Below you will find 10 crystals of space group P4/mmm, each with its elastic constant C11, mean nearest-neighbour distance and maximum zone-centre phonon frequency without LO shift as calculated in SevenNet 0.13.0 with SevenNet-0.

```
crystal     C11 (GPa)  mean nearest-neighbour distance (Å)  max. phonon at Γ, no LO shift (cm⁻¹)
CaFeCO2           267                               2.0249                                   990
BaZrAl2O6         304                               2.0179                                   883
MoTeO6            477                               1.9125                                   805
SrZrTi2O6         284                               2.0875                                   737
BeFeNi2           204                               2.3438                                   514
Mn6InSnC2         224                               2.1195                                   513
ScInN2            314                               2.3043                                   445
Al2CuPtRu2        193                               2.5905                                   370
Al2CoRu           253                               2.5260                                   359
In6Ni              60                               2.8476                                   147
```

The elastic constant C11 and the mean nearest-neighbour distance mostly move in opposite directions here, with a higher elastic constant C11 usually meaning a smaller mean nearest-neighbour distance. Compare ScInN2 with CaFeCO2: the elastic constant C11 is 314 GPa for ScInN2 and 267 GPa for CaFeCO2, so ScInN2 has the higher elastic constant C11. Even so, its mean nearest-neighbour distance of 2.3043 Å is larger than the 2.0249 Å of CaFeCO2. The elastic constant C11 is highest for MoTeO6 (477 GPa) and lowest for In6Ni (60 GPa). Averaged over the 4 crystals that contain oxygen, the elastic constant C11 is 333 GPa. For the remaining crystals the mean is 208 GPa.